### Distance to the site's neighbours and change in volume per atom computed for point defects in crystals that contain titanium

Below are distance to the site's neighbours and change in volume per atom of 6 point defects in crystals that contain titanium. All values were calculated in VASP with optB86b-vdW.

| crystal | crystal structure | defect | mean distance to neighbours (Å) | change in volume (%) |
|---|---|---|---|---|
| TiSe | Pnma | 25% Sn | 3.0139 | 13.03 |
| SrTiO3 | Imma | 16.7% F | 2.1394 | 2.64 |
| TiB2 | P6/mmm | Sc-doped, cell of 24 atoms | 2.4139 | 1.87 |
| ZrTi3N4 | Cmmm | 25% O | 2.2630 | 1.17 |
| TiMoS4 | P-6m2 | 25% Nb | 2.4498 | 0.48 |
| TiWGe2 | Pmm2 | 25% Ga | 2.8237 | -0.49 |

These entries show no clear dependence of the change in volume per atom on the distance to the site's neighbours.